Crystals of space group Amm2 that contain oxygen: computed band gaps

We calculated the band gaps of 12 crystals of space group Amm2 that contain oxygen. The method was PBEsol, and the program was CP2K. The results are in the table. The geometries came from an earlier relaxation with PBE. We did not calculate the mean atomic mass. We read it off the chemical formula.

| crystal | band gap (eV) | mean atomic mass (u) |
|---|---|---|
| CsLaHf2O6 | 3.297 | 72.5 |
| Ba3ZrHfSnO9 | 3.361 | 63.0 |
| ZrHf3O8 | 4.340 | 62.9 |
| Ba3ZrRuSnO9 | 0.000 | 57.8 |
| SrZr2PbO6 | 3.494 | 57.3 |
| BaSrRu2O6 | 0.000 | 52.3 |
| BaSrZr2O6 | 3.191 | 50.3 |
| CsLuTi2O6 | 2.708 | 50.0 |
| SrZr2SnO6 | 3.328 | 48.5 |
| BaTiO3 | 2.327 | 46.6 |
| RbLuTi2O6 | 2.430 | 45.2 |
| SrCaZr2O6 | 3.510 | 40.6 |

Mean atomic mass and band gap showed no clear relation in this table.